# Crystals of space group Pm-3m compared by density, mean nearest-neighbour distance and formation energy

For 14 crystals of space group Pm-3m, the density, mean nearest-neighbour distance and formation energy below were calculated with MACE-MPA-0 in MACE.

```json
[
  {"crystal": "Y3BiSe4", "density (g/cm³)": 6.441, "mean nearest-neighbour distance (Å)": 2.9438, "formation energy (eV/atom)": -1.31},
  {"crystal": "Yb4S3O", "density (g/cm³)": 8.187, "mean nearest-neighbour distance (Å)": 2.7322, "formation energy (eV/atom)": -2.26},
  {"crystal": "Y3SbC", "density (g/cm³)": 5.704, "mean nearest-neighbour distance (Å)": 2.6451, "formation energy (eV/atom)": -0.68},
  {"crystal": "LuSc3S4", "density (g/cm³)": 4.990, "mean nearest-neighbour distance (Å)": 2.6315, "formation energy (eV/atom)": -1.87},
  {"crystal": "Y3AlO", "density (g/cm³)": 4.771, "mean nearest-neighbour distance (Å)": 2.5766, "formation energy (eV/atom)": -1.43},
  {"crystal": "Er3AlN", "density (g/cm³)": 8.543, "mean nearest-neighbour distance (Å)": 2.5583, "formation energy (eV/atom)": -0.97},
  {"crystal": "Sc3TlB", "density (g/cm³)": 5.720, "mean nearest-neighbour distance (Å)": 2.5267, "formation energy (eV/atom)": -0.36},
  {"crystal": "Co3NiSi8", "density (g/cm³)": 4.882, "mean nearest-neighbour distance (Å)": 2.3272, "formation energy (eV/atom)": -0.47},
  {"crystal": "Ga4PN3", "density (g/cm³)": 6.199, "mean nearest-neighbour distance (Å)": 2.2756, "formation energy (eV/atom)": 0.19},
  {"crystal": "HfNb3N4", "density (g/cm³)": 9.495, "mean nearest-neighbour distance (Å)": 2.2387, "formation energy (eV/atom)": -1.15},
  {"crystal": "MgNi3C", "density (g/cm³)": 6.372, "mean nearest-neighbour distance (Å)": 2.0633, "formation energy (eV/atom)": -0.16},
  {"crystal": "MgCo3C", "density (g/cm³)": 6.600, "mean nearest-neighbour distance (Å)": 2.0416, "formation energy (eV/atom)": -0.07},
  {"crystal": "ZnCo3N", "density (g/cm³)": 8.189, "mean nearest-neighbour distance (Å)": 2.0202, "formation energy (eV/atom)": -0.10},
  {"crystal": "LaB6", "density (g/cm³)": 4.647, "mean nearest-neighbour distance (Å)": 1.8713, "formation energy (eV/atom)": -0.58}
]
```

- Ga4PN3 has the highest formation energy in the table (0.19 eV/atom), and Yb4S3O has the lowest (-2.26 eV/atom).
- Where the mean nearest-neighbour distance is larger, the formation energy is mostly lower.
- Ga4PN3 runs against this: its mean nearest-neighbour distance is larger than that of LaB6 (2.2756 Å against 1.8713 Å), but its formation energy is higher (0.19 eV/atom against -0.58 eV/atom).
- The tendency also fails for Sc3TlB and HfNb3N4. Although the mean nearest-neighbour distance of Sc3TlB is larger (2.5267 Å against 2.2387 Å), its formation energy is higher (-0.36 eV/atom against -1.15 eV/atom for HfNb3N4).
- The formation energy of Ga4PN3 is 0.19 eV/atom, that of HfNb3N4 -1.15 eV/atom, although their mean nearest-neighbour distance is nearly the same (2.2756 Å against 2.2387 Å).